Using Quantum ESPRESSO 7.5 with WC, we computed density of states near the Fermi level, degree of spin polarisation near the Fermi level and net spin moment per atom for 10 crystals that contain oxygen. The values follow. The geometries come from an earlier PBE relaxation.

| crystal | structure | DOS within 0.2 eV of the Fermi level (states/eV per atom) | degree of spin polarisation (%) | net moment per atom (μB) |
|---|---|---|---|---|
| La2AlRuO6 | P4/mmm | 0.31 | 21.80 | 0.065 |
| Ba2TaFeO6 | P4/mmm | 0.22 | 59.22 | 0.428 |
| Sr2MgReO6 | Fm-3m | 0.39 | 60.34 | 0.089 |
| La2CrFeO6 | R-3 | 0.58 | 12.28 | 0.762 |
| LaYTi2O6 | Pm | 0.29 | 93.61 | 0.200 |
| TiNbO4 | I-4m2 | 0.60 | 67.57 | 0.105 |
| TiNbO4 | P-4m2 | 0.67 | 85.76 | 0.150 |
| Sr2RuSnO6 | I4/m | 0.43 | 99.40 | 0.200 |
| La2AlCoO6 | P4/mmm | 0.35 | 73.08 | 0.114 |
| VO2 | rutile | 0.51 | 92.57 | 0.332 |

Sorting by the net spin moment per atom gives no clear trend in the degree of spin polarisation near the Fermi level. Values of net spin moment per atom run from 0.065 μB (La2AlRuO6) up to 0.762 μB (La2CrFeO6).